Band gap on the k-point mesh and net spin moment per atom of crystals of three elements

For 8 crystals of three elements I computed the band gap on the k-point mesh and net spin moment per atom using PBE+U as implemented in VASP. The values are collected below. Zero stands for any gap under 0.1 eV.

```
crystal             gap on the k-point mesh (eV)  net moment per atom (μB)
NaNiF3 (Pnma)                                5.6                      0.00
CoCu2F4 (P4_122)                             0.6                      0.00
VTl3F6 (R-3m)                                2.6                      0.00
Sr2NiF6 (Cmce)                               4.1                      0.22
EuCr4Al8 (I4/mmm)                            0.0                      0.30
GdRe4P12 (Im-3)                              0.0                      0.40
EuPt4Ge12 (Im-3)                             0.0                      0.41
Gd6Cu16Ge7 (Fm-3m)                           0.0                      0.99
```

Crystals with a larger net spin moment per atom mostly have a smaller band gap on the k-point mesh, though not without exceptions. Sr2NiF6 does not fit this: its net spin moment per atom is larger than that of CoCu2F4 (0.22 μB against 0.00 μB), yet its band gap on the k-point mesh is larger (4.1 eV against 0.6 eV). Mean band gap on the k-point mesh: 3.2 eV over the 4 crystals that contain fluorine, 0.0 eV over the rest.